Calculated maximum zone-centre phonon frequency without LO shift, mean nearest-neighbour distance and minimum optical phonon frequency for a set of crystals that contain silicon

The following table summarizes calculated maximum zone-centre phonon frequency without LO shift, mean nearest-neighbour distance and minimum optical phonon frequency for 9 crystals that contain silicon. The calculations employed PBE as implemented in CP2K 2026.2.

```
crystal,"max. phonon at Γ, no LO shift (cm⁻¹)",mean nearest-neighbour distance (Å),min. optical phonon at Γ (cm⁻¹)
SiO2 (P4_2/mnm),905,1.7706,214.37
Si5Ge (I-4m2),493,2.3788,113.20
SiGe (P-3m1),471,2.4200,78.23
Si5GeSn2 (Pmm2),464,2.4477,61.91
MoSi2 (P6_222),410,2.5685,194.66
TiTaSi2 (P-6m2),405,2.6647,132.09
SiSn (Pmm2),383,2.5903,39.59
Pt2Si (I4/mmm),331,2.4909,132.77
SiSnPb (Cm),303,2.7275,34.34
```

Of all entries, SiSnPb shows the largest mean nearest-neighbour distance, 2.7275 Å, whereas the mean nearest-neighbour distance of SiO2, 1.7706 Å, is the smallest. With some exceptions, the crystals with a higher maximum zone-centre phonon frequency without LO shift show a smaller mean nearest-neighbour distance. One departure from the trend concerns TiTaSi2 and Pt2Si: the maximum zone-centre phonon frequency without LO shift of TiTaSi2 is higher (405 cm⁻¹ versus 331 cm⁻¹), yet its mean nearest-neighbour distance (2.6647 Å) is larger than that of Pt2Si (2.4909 Å).